## Calculated ionisation energy, electron affinity and band gap of films that contain sulfur

Using GPAW, the ionisation energy, electron affinity and band gap of 13 films that contain sulfur were calculated with HSE06@PBE. The results are set out in the table below. The calculations use structures that had previously been relaxed with PBE.

```
crystal	crystal structure	film	ionisation energy (eV)	electron affinity (eV)	band gap (eV)
Pb2TeS(110)	P4/mmm	12.6 Å	4.76	3.791	0.966
Pb2SeS(110)	P4mm	9.2 Å	4.92	3.504	1.412
PbS(001)	rock salt	18.1 Å	4.83	3.265	1.565
InAgS2(110)	I-42d	8.4 Å	6.64	4.506	2.131
BeCd2Se2S(010)	Imm2	12.3 Å	6.00	3.816	2.187
CdPbSeS(11-20)	R3m	4.1 Å	5.70	3.013	2.688
NaBiSeS(11-20)	R3m	4.1 Å	5.48	2.586	2.893
Al2SeS(100)	Pmn2_1	3.7 Å	6.13	3.089	3.044
NaS2(110)	I-42d	6.9 Å	6.03	2.938	3.094
Zn6Cd2SeS7(11-20)	–	8 Å, Se at the surface	6.87	3.626	3.242
RbLuSO(11-20)	R3m	3.7 Å	5.61	1.786	3.822
CaMgS2(001)	–	10 Å, Ca at the surface	5.26	1.358	3.901
KYS2(11-20)	R-3m	4.1 Å	6.04	1.958	4.084
```

There is a tendency for band gap and electron affinity to run in opposite directions: a larger band gap generally comes with a smaller electron affinity. Not every pair fits, however. For Zn6Cd2SeS7(11-20) and CdPbSeS(11-20) the band gap is 3.242 eV and 2.688 eV, and the electron affinity is 3.626 eV and 3.013 eV, so the larger band gap here goes with the larger electron affinity. The largest band gap in the table belongs to KYS2(11-20), at 4.084 eV, and the smallest to Pb2TeS(110), at 0.966 eV. Dividing the table into the 4 crystals that contain lead and those that do not gives mean band gap values of 1.658 eV and 3.155 eV respectively.